For 10 point defects in crystals that contain niobium, the maximum shift of a host atom, defect formation energy and outward shift of the neighbours were calculated with PET-OMat-S, using UPET, and the results are collected in the following table.

| crystal | crystal structure | defect | max. shift of a host atom (Å) | defect formation energy (eV) | mean outward shift of neighbours (Å) |
|---|---|---|---|---|---|
| Sr3NbAl2O9 | P-3m1 | Sr-on-Al antisite, cell of 45 atoms | 0.666 | 6.55 | 0.267 |
| Li2NbBiO6 | R3 | Bi-on-Nb antisite, cell of 40 atoms | 0.163 | 5.98 | 0.117 |
| Nb4CN3 | Fmm2 | Nb vacancy (next to 2 C and 4 N), cell of 23 atoms | 0.146 | 4.59 | 0.113 |
| TiNb3Al2C2 | P3m1 | C vacancy (next to 3 Nb and 3 Ti), cell of 31 atoms | 0.065 | 2.94 | 0.036 |
| Nb3C2I | P-3m1 | C vacancy, cell of 23 atoms | 0.142 | 1.39 | 0.037 |
| TaNbO5 | C2/m | Nb-on-Ta antisite, cell of 28 atoms | 0.043 | 1.19 | 0.014 |
| Nb2PC | P6_3/mmc | C vacancy, cell of 31 atoms | 0.063 | 1.04 | 0.063 |
| Ti2NbMoN4 | P3m1 | Nb-on-Ti antisite (site 1 of 2), cell of 32 atoms | 0.035 | 0.77 | 0.026 |
| Nb3Al | Pm-3n | Nb-on-Al antisite, cell of 32 atoms | 0.017 | 0.64 | 0.002 |
| TiTaNbC3 | I4mm | C vacancy (next to 1 Nb, 4 Ta and 1 Ti), cell of 29 atoms | 0.092 | 0.47 | 0.085 |

The largest maximum shift of a host atom is found for the Sr-on-Al antisite in Sr3NbAl2O9 and the smallest for the Nb-on-Al antisite in Nb3Al. A tendency can be seen in the table: a larger maximum shift of a host atom mostly comes with a larger outward shift of the neighbours. An exception is the C vacancy in TiNb3Al2C2. Its maximum shift of a host atom of 0.065 Å exceeds the 0.063 Å of the C vacancy in Nb2PC, but its outward shift of the neighbours, 0.036 Å, is smaller than that of the C vacancy in Nb2PC, 0.063 Å. Averaged over the 3 crystals that contain oxygen, the maximum shift of a host atom is 0.291 Å. For the remaining crystals the mean is 0.080 Å. The energies listed are for neutral defects, where atoms are exchanged with the pure elements.